Calculated maximum gap near the Fermi level, distance to the site's neighbours and change in volume per atom of titanium-doped crystals

The table below gives the maximum gap near the Fermi level, distance to the site's neighbours and change in volume per atom for 6 titanium-doped crystals, all of them calculated with r2SCAN in VASP.

<table>
<tr><th>crystal</th><th>crystal structure</th><th>defect</th><th>max. gap near the Fermi level (eV)</th><th>mean distance to neighbours (Å)</th><th>change in volume (%)</th></tr>
<tr><td>VCu3S4</td><td>I-42m</td><td>Ti-doped, cell of 32 atoms</td><td>0.21</td><td>2.2829</td><td>0.828</td></tr>
<tr><td>Sc5AlN6</td><td>C2/m</td><td>Ti-doped, cell of 24 atoms</td><td>0.41</td><td>2.1482</td><td>−1.995</td></tr>
<tr><td>MgSc2S4</td><td>spinel</td><td>Ti-doped, cell of 28 atoms</td><td>1.18</td><td>2.5191</td><td>−1.021</td></tr>
<tr><td>YScInN3</td><td>P3m1</td><td>Ti-doped, cell of 24 atoms</td><td>1.22</td><td>2.2232</td><td>−1.510</td></tr>
<tr><td>Na3CaYSe4</td><td>P-43m</td><td>Ti-doped, cell of 36 atoms</td><td>1.65</td><td>2.5521</td><td>−2.329</td></tr>
<tr><td>Zr3HfO8</td><td>Amm2</td><td>Ti-doped, cell of 24 atoms</td><td>3.96</td><td>1.8788</td><td>−1.999</td></tr>
</table>

The maximum gap near the Fermi level and the change in volume per atom broadly run against each other in this table. A larger maximum gap near the Fermi level usually comes with a smaller change in volume per atom. An exception is Ti-doped MgSc2S4: its maximum gap near the Fermi level of 1.18 eV is larger than that of Ti-doped Sc5AlN6 (0.41 eV), but its change in volume per atom is larger, −1.021 % compared with −1.995 %.